# Table of work function, density of states near the Fermi level and mean nearest-neighbour distance for films that contain niobium

VASP calculations with PBE supplied the work function, density of states near the Fermi level and mean nearest-neighbour distance of the 13 films that contain niobium tabulated below.

```
crystal          crystal structure                     film  work function (eV)  DOS within 0.2 eV of the Fermi level (states/eV per atom)  mean nearest-neighbour distance (Å)
Nb2Au5(001)                      –  12 Å, Nb at the surface               4.518                                                       1.46                                 2.81
Nb5Fe2(001)                      –  12 Å, Fe at the surface               4.259                                                       1.42                                 2.71
NbNiSi(110)           half-Heusler                    4.0 Å               4.298                                                       1.22                                 2.38
NbW(010)                      Cmme                    9.1 Å               4.596                                                       0.93                                 2.74
NbMnP(010)                    Pnma                    7.2 Å               4.292                                                       0.92                                 2.39
TaNbSi4(001)                     –   9 Å, Nb at the surface               4.129                                                       0.80                                 2.57
TiNbSi4(010)                  Amm2                    5.3 Å               4.528                                                       0.68                                 2.50
Zr2TiNbSi4(100)                  –   8 Å, Nb at the surface               3.868                                                       0.66                                 2.51
NbVC2(110)                  P4/mmm                    4.4 Å               3.605                                                       0.50                                 2.06
TiNb2CN2(110)                 I4mm                    6.6 Å               3.125                                                       0.44                                 2.11
TaNbN2(010)                      –   12 Å, N at the surface               3.868                                                       0.42                                 2.03
Zr2NbN3(10-10)                   –   8 Å, Nb at the surface               3.546                                                       0.41                                 2.21
TiTaNbC3(010)                 Imm2                    8.9 Å               3.663                                                       0.27                                 2.13
```

In most cases, a crystal whose density of states near the Fermi level is higher also has a larger mean nearest-neighbour distance. Compared with TaNbSi4(001), NbNiSi(110) has a higher density of states near the Fermi level, 1.22 states/eV per atom against 0.80 states/eV per atom. Even so, its mean nearest-neighbour distance of 2.38 Å is smaller than that of TaNbSi4(001), 2.57 Å. Also at odds with the tendency is NbVC2(110) relative to Zr2NbN3(10-10). Its density of states near the Fermi level (0.50 states/eV per atom) is higher than that of Zr2NbN3(10-10) (0.41 states/eV per atom), and still its mean nearest-neighbour distance (2.06 Å) is smaller than the value for Zr2NbN3(10-10) (2.21 Å). Between TaNbN2(010), at 2.03 Å, and Nb2Au5(001), at 2.81 Å, lie all other mean nearest-neighbour distances of the table.